# Crystals that contain selenium: densities of states near the Fermi level

For 8 crystals that contain selenium we compute the densities of states near the Fermi level with vdW-DF-C09, using SIESTA 5.4.2, and collect the results in the table below. The geometries rest on PBE+D3(BJ), with which we relax each crystal before the calculations reported here. The column of mean atomic masses follows from the formulas and owes nothing to the calculations.

```
crystal     structure  mean atomic mass (u)  DOS within 0.2 eV of the Fermi level (states/eV per atom)
Nb2Se3S          P3m1                    76                                                       0.89
ReMoSeS3         P3m1                    76                                                       0.56
ScBi3Te2Se        R3m                   144                                                       0.52
VAlTe2Se2          Pm                    82                                                       0.51
HfReSeS3         P3m1                    90                                                       0.47
LuNbSe6            Pm                    93                                                       0.26
AuBiSe2          P3m1                   141                                                       0.25
MnAlGaSe4         R3m                    67                                                       0.24
```

For the density of states near the Fermi level, Nb2Se3S marks the upper end of the table at 0.89 states/eV per atom, and MnAlGaSe4 marks the lower end at 0.24 states/eV per atom. Across the table, the density of states near the Fermi level and the mean atomic mass vary without a recognizable pattern. ScBi3Te2Se and VAlTe2Se2 have nearly the same density of states near the Fermi level, 0.52 states/eV per atom and 0.51 states/eV per atom, yet their mean atomic mass differs clearly: 144 u against 82 u.